The lattice parameter a and net spin moment per atom of crystals of the CsCl type

Here we look at 10 crystals of the CsCl type. For each one, the table gives the lattice parameter a and net spin moment per atom, calculated with r2SCAN using VASP.

| crystal | a (Å) | net moment per atom (μB) |
|---|---|---|
| LiGd | 3.76 | 4.3 |
| GdMg | 3.83 | 4.0 |
| GdZn | 3.58 | 3.8 |
| FePt | 3.05 | 1.8 |
| NiO | 2.59 | 1.0 |
| CoPb | 3.29 | 0.6 |
| CoSn | 3.14 | 0.5 |
| CoGe | 2.90 | 0.5 |
| CoSi | 2.76 | 0.5 |
| AlFe | 2.85 | 0.4 |

There is a tendency here: a larger lattice parameter a usually goes along with a larger net spin moment per atom. CoSn and NiO go against this. With 3.14 Å, CoSn has the larger lattice parameter a (for NiO it is 2.59 Å), but the net spin moment per atom of CoSn, 0.5 μB, is smaller than that of NiO, 1.0 μB. CoPb and FePt are another exception: CoPb has the larger lattice parameter a (3.29 Å against 3.05 Å), yet its net spin moment per atom is smaller than that of FePt (0.6 μB against 1.8 μB). On average, the net spin moment per atom is 4.0 μB for the 3 crystals that contain gadolinium and 0.8 μB for the remaining ones. The net spin moment per atom runs from 0.4 μB for AlFe up to 4.3 μB for LiGd.